**Calculated values of band gap and effective electron mass for crystals that contain oxygen**

The table reports band gap and effective electron mass for 8 crystals that contain oxygen. These values were not measured but calculated, with PBE in SIESTA. Prior to these calculations, the structures were relaxed with PBEsol.

```
crystal             band gap (eV)  electron mass (mₑ)
SiO2 (P3_221)                5.84               0.569
YScSi2O7 (C2/c)              4.47               2.696
SrZr2PbO6 (Pmm2)             3.39               0.657
Sc2AlGaO6 (Cm)               2.86               0.590
Sr2ZrTiO6 (I4/m)             2.70               0.747
BaTi2PbO6 (Pm)               1.93               0.819
HfWO5 (I4mm)                 1.44               0.438
La2CdSnO6 (P2_1/c)           1.37               0.616
```

Values of the band gap range from 1.37 eV for La2CdSnO6 to 5.84 eV for SiO2. When the crystals are compared by effective electron mass, no consistent pattern in the band gap emerges.

These calculations leave open whether every crystal listed can actually be prepared. Some of them exist only on paper.